The mean nearest-neighbour distance and density listed here for 15 crystals of space group R-3 are calculated values (PET-OMat-S, UPET 0.3.1). The mean atomic mass is given by the formula rather than calculated.

| crystal | mean nearest-neighbour distance (Å) | mean atomic mass (u) | density (g/cm³) |
|---|---|---|---|
| Pt2Bi3Sb | 2.79 | 189.8 | 12.236 |
| La3Pt2 | 3.00 | 161.4 | 9.519 |
| La2TiZnO6 | 2.07 | 48.7 | 6.416 |
| ZnSnO3 | 2.06 | 46.4 | 6.463 |
| NiPtF6 | 1.98 | 46.0 | 5.986 |
| La2MgTiO6 | 2.07 | 44.6 | 5.963 |
| SiSn3O8 | 1.92 | 42.7 | 6.787 |
| RbAgC2N2 | 1.63 | 40.9 | 2.442 |
| ZnGeO3 | 1.92 | 37.2 | 5.974 |
| Y2MnAlO6 | 1.99 | 35.6 | 5.375 |
| TiNiO3 | 1.91 | 30.9 | 4.949 |
| ZnSiO3 | 1.83 | 28.3 | 5.028 |
| LiNbF6 | 1.95 | 26.7 | 2.823 |
| MgMnO3 | 1.95 | 25.4 | 4.191 |
| YScB2O6 | 1.55 | 25.1 | 3.742 |

In this table, a higher mean atomic mass usually comes with a larger mean nearest-neighbour distance. An exception: RbAgC2N2 has a higher mean atomic mass than MgMnO3 (40.9 u against 25.4 u), yet its mean nearest-neighbour distance is smaller (1.63 Å against 1.95 Å). The series ZnSiO3 1.83 Å, ZnGeO3 1.92 Å, ZnSnO3 2.06 Å shows the mean nearest-neighbour distance increasing steadily as the changing element moves down its group. The mean nearest-neighbour distance ranges from 1.55 Å for YScB2O6 to 3.00 Å for La3Pt2.